The table below lists the density and volume per atom of 10 crystals that contain molybdenum, calculated with MS2 in VASP. The mean atomic mass in the table is not a calculated result but follows directly from the chemical formula.

| crystal | structure | mean atomic mass (u) | density (g/cm³) | volume per atom (Å³) |
|---|---|---|---|---|
| MoSnSe4 | I-4 | 88 | 4.712 | 31.16 |
| Ta3Mo5 | Pmmm | 128 | 13.082 | 16.22 |
| TaMo2 | P4/mmm | 124 | 12.783 | 16.14 |
| CrMo2N3 | R32 | 48 | 8.439 | 9.38 |
| NbMo2 | P4/mmm | 95 | 9.725 | 16.21 |
| FeMo2 | CdI2 type | 83 | 9.571 | 14.33 |
| TaW2Mo | P4/mmm | 161 | 16.778 | 15.95 |
| CrAlMo4N6 | R3 | 46 | 8.009 | 9.45 |
| CoCuMo6 | Pm-3 | 87 | 10.114 | 14.33 |
| AlMo2N3 | R32 | 43 | 7.556 | 9.56 |

The density ranges from 4.712 g/cm³ for MoSnSe4 to 16.778 g/cm³ for TaW2Mo. As a rule, though with exceptions, a crystal whose mean atomic mass is higher also has a higher density. Compare MoSnSe4 with CrMo2N3. The former has the higher mean atomic mass, 88 u against 48 u, but its density is lower, 4.712 g/cm³ against 8.439 g/cm³. MoSnSe4 is less dense than CrMo2N3 despite its heavier atoms, and the reason is the room each atom takes up: 31.16 Å³ against 9.38 Å³. Separating out the 3 crystals that contain tantalum gives a mean density of 14.214 g/cm³ for that group and 8.304 g/cm³ for the remainder.